Here are 10 selenium-doped crystals with their change in volume per atom and gap between filled and empty levels. Every value comes from an r2SCAN+rVV10 calculation run in VASP.

```
crystal	crystal structure	defect	change in volume (%)	gap between filled and empty levels (eV)
YSc2N3	Pmmm	Se-doped, cell of 24 atoms	5.443	0.000
MoTeS	P-6m2	Se-doped, cell of 24 atoms	0.894	0.000
ZrSnS4	P2/m	Se-doped, cell of 24 atoms	0.921	0.245
GeSb2S4	R3m	Se-doped, cell of 28 atoms	1.108	0.341
SnSb2Te4	R-3m	Se-doped, cell of 28 atoms	-1.051	0.417
GeBiSbTe4	R3m	Se-doped, cell of 28 atoms	-0.980	0.579
WMoTe4	P-6m2	Se-doped, cell of 24 atoms	-1.114	0.875
HfPtSn2S8	P3m1	Se-doped, cell of 36 atoms	0.683	1.038
SnS2	CdI2 type	Se-doped, cell of 27 atoms	-0.693	1.710
SrBi2O4	C2/m	Se-doped, cell of 28 atoms	10.523	2.734
```

Of all the crystals here, Se-doped SrBi2O4 has the largest change in volume per atom (10.523 %) and Se-doped WMoTe4 the smallest (-1.114 %). In this table, change in volume per atom and gap between filled and empty levels show no clear connection. Averaged over the 4 crystals that contain tellurium, the change in volume per atom is -0.563 %. Averaged over all the others, it is 2.998 %.